Let's look at 13 crystals of space group Imm2. We use MACE with MACE-MPA-0 to calculate their density and maximum zone-centre phonon frequency without LO shift, and the table sums them up.

```
crystal    density (g/cm³)  max. phonon at Γ, no LO shift (cm⁻¹)
ZrSi2GeO8              4.9                                887.12
SrZrAl2O6              5.1                                746.57
LuYAl2O6               6.7                                746.52
YScAl2O6               4.7                                738.85
Al2WB2                 6.9                                706.92
LuYGa2O6               7.3                                672.39
TaSi2SnC2              7.1                                665.18
Sr2OsS2O2              5.7                                600.65
YAlInN3                6.2                                548.41
BaRu2PbO6              8.1                                539.41
ZnCdNiO3               5.7                                486.69
Sr6GeCO2               4.3                                300.92
AlGa4Sb5               5.1                                284.01
```

If we scan the density column, BaRu2PbO6 comes out on top and Sr6GeCO2 ends up at the bottom. Maximum zone-centre phonon frequency without LO shift goes up and down with no clear relation to density in these crystals. Group the 3 crystals that contain strontium together, and their mean density comes to 5.0 g/cm³. The rest come to 6.3 g/cm³.